## The ionisation energy, surface energy and minimum direct gap of films that contain sulfur

Here we collect 7 films that contain sulfur and list their ionisation energy, surface energy and minimum direct gap. All values were calculated with r2SCAN, using GPAW 26.7.0.

| crystal | crystal structure | film | ionisation energy (eV) | surface energy (J/m²) | minimum direct gap (eV) |
|---|---|---|---|---|---|
| CsLiS(11-20) | P6_3/mmc | 6.4 Å | 3.8 | 0.4 | 2.4 |
| BaS(001) | rock salt | 19.3 Å | 4.4 | 0.4 | 2.4 |
| KSbS2(001) | C2/c | 11.7 Å | 4.9 | 0.2 | 1.6 |
| Ga2SeS(100) | Pmn2_1 | 9.3 Å | 5.5 | 0.6 | 1.8 |
| Cd4TeSeS2(010) | Cm | 4.3 Å | 6.1 | 0.3 | 2.6 |
| Zn3SeS2(11-20) | P3m1 | 5.8 Å | 6.1 | 0.5 | 2.8 |
| HfTiS4(010) | Pc | 12.4 Å | 6.4 | 0.9 | 1.2 |

If you look for a link between surface energy and minimum direct gap in these data, you will not find a clear one.